Calculated ionisation energy and electron affinity of sheets that contain selenium

The table below lists the ionisation energy and electron affinity of 11 sheets that contain selenium, as calculated with PBE0@PBE in GPAW. The atomic positions and cell shapes had been optimized beforehand with PBE+D3(BJ).

| crystal | form | ionisation energy (eV) | electron affinity (eV) |
|---|---|---|---|
| Sn2SeS3 | single layer | 7.35 | 4.7 |
| CdSbSe3 | single layer | 6.60 | 4.3 |
| HfSeS | turned 180°, S over S | 6.53 | 4.4 |
| InBiSe3 | single layer | 6.33 | 4.6 |
| Mo2SeS3 | 2 layers | 6.22 | 3.8 |
| InSe | 3 layers | 6.18 | 4.2 |
| Bi2TeSe2 | parallel, Se over Bi | 6.14 | 4.3 |
| Ga2TeSe | 2 layers | 6.07 | 3.7 |
| Sb2TeSe2 | single layer | 6.00 | 4.1 |
| WSe2 | 2 layers | 5.52 | 3.1 |
| MoSe2 | 3 layers | 5.49 | 3.4 |

As a rule, those crystals whose electron affinity is larger also have an ionisation energy that is higher. Not every pair follows the trend. InBiSe3, whose electron affinity is larger than that of CdSbSe3 (4.6 eV versus 4.3 eV), has an ionisation energy of 6.33 eV, which is lower than the 6.60 eV found for CdSbSe3. The same irregularity appears in the comparison of Bi2TeSe2 with Mo2SeS3, where Bi2TeSe2 combines the larger electron affinity (4.3 eV, against 3.8 eV) with an ionisation energy that is lower (6.14 eV, against 6.22 eV). The electron affinity ranges from 3.1 eV for WSe2 to 4.7 eV for Sn2SeS3.